The rows hold 13 crystals that contain tin. Their density and mean nearest-neighbour distance are calculated values, obtained with PBEsol in VASP 6.6.1. The mean atomic masses need no calculation. The formulas fix them.

| crystal | structure | mean atomic mass (u) | density (g/cm³) | mean nearest-neighbour distance (Å) |
|---|---|---|---|---|
| TiGeSn2O8 | R3m | 40.5 | 2.6 | 1.7859 |
| Li4Sn2S5O | Cm | 36.8 | 3.1 | 2.2537 |
| Si6SnC | Cm | 37.4 | 3.4 | 2.1618 |
| SiSn3Se4S4 | P1 | 69.0 | 4.1 | 2.3434 |
| SnP2 | Pa-3 | 60.2 | 4.8 | 2.3195 |
| Si2GeSnC2 | Imm2 | 45.3 | 5.1 | 2.0440 |
| Zn3SnS4 | Cmmm | 55.4 | 5.2 | 2.5356 |
| TiSiSn2O8 | I-4m2 | 36.8 | 5.4 | 1.7805 |
| Sr2TiSnO6 | Fm-3m | 43.8 | 5.8 | 2.1263 |
| BaAg2SnSe4 | I222 | 98.5 | 6.0 | 2.6481 |
| SiSn2Pb | R3m | 118.2 | 6.0 | 2.6857 |
| SnTe | rock salt | 123.2 | 6.6 | 3.1453 |
| SrPtSn3 | I4mm | 127.8 | 8.2 | 2.8045 |

No crystal in the table exceeds SnTe in mean nearest-neighbour distance, at 3.1453 Å. None falls below TiSiSn2O8, at 1.7805 Å. Crystals with a larger mean nearest-neighbour distance tend to have a higher mean atomic mass. Exceptions exist. Take Li4Sn2S5O: its mean nearest-neighbour distance, 2.2537 Å, is larger than that of Si2GeSnC2, 2.0440 Å. Yet its mean atomic mass, 36.8 u, is lower than that of Si2GeSnC2, 45.3 u. Some of these crystals exist only on paper. Calculations of this kind do not show which ones can be made.